For 7 crystals of space group P-43m, the minimum direct gaps were calculated with HSE06 using VASP, and the results are gathered in the following table. The calculations start from crystal structures that had already been relaxed with PBEsol. The mean atomic mass listed in the table is not a result of the calculations but follows directly from the chemical formula.

```
crystal   minimum direct gap (eV)  mean atomic mass (u)
MgCd3Te4                      2.0                 109.0
Al4Sb3As                      1.6                  68.5
Mg4GeBr4                      1.3                  54.4
Ga4As3P                       1.7                  66.8
Sr4GeBr4                      0.6                  82.5
ZnCd3S4                       2.4                  66.4
Ca4GeBr4                      0.9                  61.4
```

In this table, the mean atomic mass and the minimum direct gap do not appear to be related in any clear way. Averaging the minimum direct gap separately gives 0.9 eV for the 3 crystals that contain germanium and 1.9 eV for the rest of the table. Each step down the group in the series Mg4GeBr4 1.3 eV, Ca4GeBr4 0.9 eV, Sr4GeBr4 0.6 eV brings a decrease in the minimum direct gap.